**Calculated band gap, density, formation energy and volume per atom of crystals that contain lithium**

The table collects the calculated band gap, density, formation energy and volume per atom of 12 crystals that contain lithium, obtained with r2SCAN+rVV10 as implemented in the unnamed plane-wave code.

```
crystal	band gap (eV)	density (g/cm³)	formation energy (eV/atom)	volume per atom (Å³)
Li2SiO3 (Cmc2_1)	6.0	2.581	-2.767	9.6
Li4HfCO6 (C2)	5.0	4.127	-2.378	10.5
Li2Nb4O11 (C2/m)	3.1	4.188	-2.775	13.1
Li2ZrWO6 (P4/m)	2.6	5.524	-2.657	11.6
SrLi2Nb2O7 (I4/mmm)	2.0	4.762	-2.962	11.6
KNaLi6Pb2O8 (P1)	2.0	5.067	-1.701	11.8
Li2TiWO6 (P4/m)	1.9	5.411	-2.601	10.5
LiPt8 (I4/mmm)	0.0	19.741	-0.186	14.7
LiCoIrSi (R-3m)	0.0	10.830	-0.504	11.0
Li2Pd3TeO8 (R-3m)	0.0	5.925	-1.015	11.8
Li2Pd3SO8 (R-3m)	0.0	5.393	-0.941	10.8
LiOsO3 (R-3c)	0.0	8.408	-1.491	9.7
```

- The density is highest for LiPt8 (19.741 g/cm³) and lowest for Li2SiO3 (2.581 g/cm³).
- In most cases, the density is lower where the band gap is larger.
- An exception to this tendency is provided by Li2ZrWO6 and Li2Pd3SO8: Li2ZrWO6 has the larger band gap of the two (2.6 eV against 0.0 eV), yet its density (5.524 g/cm³) is higher than that of Li2Pd3SO8 (5.393 g/cm³).